Computed elastic constant C44 and minimum optical phonon frequency of selected crystals that contain nitrogen

Below are the elastic constant C44 and minimum optical phonon frequency of 8 crystals that contain nitrogen. None of these values is measured: each was calculated with PET-OMat-S, using UPET.

```json
[
  {"crystal": "Hf3CN2", "structure": "P-3m1", "C44 (GPa)": 171.9, "min. optical phonon at Γ (cm⁻¹)": 95},
  {"crystal": "YSc6N7", "structure": "R-3m", "C44 (GPa)": 139.2, "min. optical phonon at Γ (cm⁻¹)": 87},
  {"crystal": "Nb4WCN4", "structure": "R3m", "C44 (GPa)": 146.8, "min. optical phonon at Γ (cm⁻¹)": 78},
  {"crystal": "Y3In2N5", "structure": "R-3m", "C44 (GPa)": 86.1, "min. optical phonon at Γ (cm⁻¹)": 69},
  {"crystal": "GaInSbN", "structure": "R3m", "C44 (GPa)": 20.1, "min. optical phonon at Γ (cm⁻¹)": 57},
  {"crystal": "Sc6Cr2CN", "structure": "Fm-3m", "C44 (GPa)": 49.9, "min. optical phonon at Γ (cm⁻¹)": -69},
  {"crystal": "TiCdN2", "structure": "R-3m", "C44 (GPa)": 25.3, "min. optical phonon at Γ (cm⁻¹)": -221},
  {"crystal": "Ta2Nb2CN3", "structure": "P4/mmm", "C44 (GPa)": 53.2, "min. optical phonon at Γ (cm⁻¹)": -242}
]
```

The elastic constant C44 and the minimum optical phonon frequency broadly move together. A crystal with a higher elastic constant C44 will usually have a higher minimum optical phonon frequency, though not always. The trend does not hold everywhere. Compare Ta2Nb2CN3 and GaInSbN, with an elastic constant C44 of 53.2 GPa and 20.1 GPa respectively. Although Ta2Nb2CN3 has the higher elastic constant C44, its minimum optical phonon frequency of -242 cm⁻¹ is lower than the 57 cm⁻¹ found for GaInSbN. The highest minimum optical phonon frequency here is that of Hf3CN2, 95 cm⁻¹, and the lowest is found for Ta2Nb2CN3, -242 cm⁻¹. In the table of phonon frequencies, a negative value is the usual way of writing an imaginary frequency. An imaginary frequency means that the structure is not stable in this form.